The following table gives the calculated outward shift of the neighbours, maximum shift of a host atom and maximum gap near the Fermi level of 16 point defects in crystals that contain phosphorus. The calculations were carried out with r2SCAN+D4 in the unnamed plane-wave code.

```json
[
  {"crystal": "Ca3Zn2Cu2P4", "crystal structure": "P-3m1", "defect": "Ca vacancy (next to 6 Cu and 6 P), cell of 32 atoms", "mean outward shift of neighbours (Å)": -0.010, "max. shift of a host atom (Å)": 0.1, "max. gap near the Fermi level (eV)": 0.4},
  {"crystal": "Ga5As4P", "crystal structure": "Imm2", "defect": "P-on-As antisite (site 2 of 2), cell of 30 atoms", "mean outward shift of neighbours (Å)": -0.063, "max. shift of a host atom (Å)": 0.1, "max. gap near the Fermi level (eV)": 1.3},
  {"crystal": "Al2GaAs2P", "crystal structure": "P3m1", "defect": "P-on-Ga antisite, cell of 24 atoms", "mean outward shift of neighbours (Å)": 0.057, "max. shift of a host atom (Å)": 0.1, "max. gap near the Fermi level (eV)": 0.3},
  {"crystal": "Ga7As3P4", "crystal structure": "R3", "defect": "Ga vacancy (site 3 of 3), cell of 41 atoms", "mean outward shift of neighbours (Å)": -0.143, "max. shift of a host atom (Å)": 0.2, "max. gap near the Fermi level (eV)": 1.6},
  {"crystal": "Al2SbP", "crystal structure": "R3m", "defect": "P-on-Al antisite (next to 3 P and 1 Sb), cell of 28 atoms", "mean outward shift of neighbours (Å)": 0.069, "max. shift of a host atom (Å)": 0.2, "max. gap near the Fermi level (eV)": 0.7},
  {"crystal": "Ga4SbAsP2", "crystal structure": "I-4", "defect": "Ga-on-As antisite, cell of 40 atoms", "mean outward shift of neighbours (Å)": -0.011, "max. shift of a host atom (Å)": 0.2, "max. gap near the Fermi level (eV)": 0.9},
  {"crystal": "Ga4In3As2P5", "crystal structure": "Cm", "defect": "As-on-Ga antisite (site 2 of 4), cell of 28 atoms", "mean outward shift of neighbours (Å)": 0.123, "max. shift of a host atom (Å)": 0.2, "max. gap near the Fermi level (eV)": 0.4},
  {"crystal": "GaInP2", "crystal structure": "P3m1", "defect": "In-on-P antisite (next to 3 Ga and 1 In), cell of 36 atoms", "mean outward shift of neighbours (Å)": 0.178, "max. shift of a host atom (Å)": 0.2, "max. gap near the Fermi level (eV)": 0.5},
  {"crystal": "Al3GaP4", "crystal structure": "P-43m", "defect": "P vacancy, cell of 31 atoms", "mean outward shift of neighbours (Å)": -0.182, "max. shift of a host atom (Å)": 0.2, "max. gap near the Fermi level (eV)": 1.3},
  {"crystal": "In4PN3", "crystal structure": "P-43m", "defect": "P vacancy, cell of 31 atoms", "mean outward shift of neighbours (Å)": -0.231, "max. shift of a host atom (Å)": 0.2, "max. gap near the Fermi level (eV)": 0.2},
  {"crystal": "Al2In2BiP3", "crystal structure": "Pm", "defect": "Bi-on-In antisite (next to 1 Bi and 3 P), cell of 32 atoms", "mean outward shift of neighbours (Å)": 0.191, "max. shift of a host atom (Å)": 0.3, "max. gap near the Fermi level (eV)": 0.5},
  {"crystal": "Ga4P3N", "crystal structure": "P-4m2", "defect": "P-on-N antisite, cell of 32 atoms", "mean outward shift of neighbours (Å)": 0.261, "max. shift of a host atom (Å)": 0.3, "max. gap near the Fermi level (eV)": 1.0},
  {"crystal": "Al4PN3", "crystal structure": "P-43m", "defect": "N-on-P antisite, cell of 64 atoms", "mean outward shift of neighbours (Å)": -0.271, "max. shift of a host atom (Å)": 0.3, "max. gap near the Fermi level (eV)": 0.4},
  {"crystal": "NaLiAsPN4", "crystal structure": "I-4", "defect": "P-on-Li antisite, cell of 32 atoms", "mean outward shift of neighbours (Å)": 0.109, "max. shift of a host atom (Å)": 0.4, "max. gap near the Fermi level (eV)": 2.0},
  {"crystal": "Cd2PCl", "crystal structure": "R3m", "defect": "Cl vacancy, cell of 27 atoms", "mean outward shift of neighbours (Å)": -0.583, "max. shift of a host atom (Å)": 0.8, "max. gap near the Fermi level (eV)": 0.5},
  {"crystal": "In4AsPO10", "crystal structure": "P1", "defect": "In vacancy (site 4 of 4), cell of 31 atoms", "mean outward shift of neighbours (Å)": 0.098, "max. shift of a host atom (Å)": 0.9, "max. gap near the Fermi level (eV)": 0.7}
]
```

The outward shift of the neighbours and the maximum shift of a host atom do not appear to be related in any clear way for the crystals listed here.